# Point defects in crystals that contain titanium: change in volume per atom and maximum gap near the Fermi level

Listed here are 9 point defects in crystals that contain titanium with their change in volume per atom and maximum gap near the Fermi level, all calculated with PBEsol using GPAW.

```
crystal,crystal structure,defect,change in volume (%),max. gap near the Fermi level (eV)
TiSi2O6,C222,"Hf-doped, cell of 36 atoms",1.8,4.23
Y2Ti2O7,Fd-3m,"S-doped, cell of 44 atoms",5.6,3.03
TiO2,P4_2/mnm,"Nb-doped, cell of 24 atoms",1.6,1.98
BaSrTi2O6,Amm2,8.33% F,0.6,1.95
SrTiO3,cubic perovskite,"Ba-doped, cell of 40 atoms",0.8,1.84
ZrTiPb2O6,I4mm,16.7% N,1.5,1.66
TiSiC2,P6_3mc,25% Sb,3.3,0.68
TiZnCdSe4,I-4,"Hg-doped, −3% biaxial strain in the (001) plane, cell of 35 atoms",0.0,0.57
TiC,zinc blende,"N-doped, cell of 32 atoms",-0.7,0.27
```

On the whole, a larger maximum gap near the Fermi level goes with a larger change in volume per atom. BaSrTi2O6 with 8.33% F is an exception: its maximum gap near the Fermi level is larger than that of TiSiC2 with 25% Sb (1.95 eV against 0.68 eV), yet its change in volume per atom is smaller (0.6 % against 3.3 %).

At 4.23 eV, the maximum gap near the Fermi level of Hf-doped TiSi2O6 is the largest in the table. The maximum gap near the Fermi level of N-doped TiC, at 0.27 eV, is the smallest. Of the crystals listed, 6 contain oxygen. Their mean maximum gap near the Fermi level is 2.45 eV, compared with 0.51 eV for the others.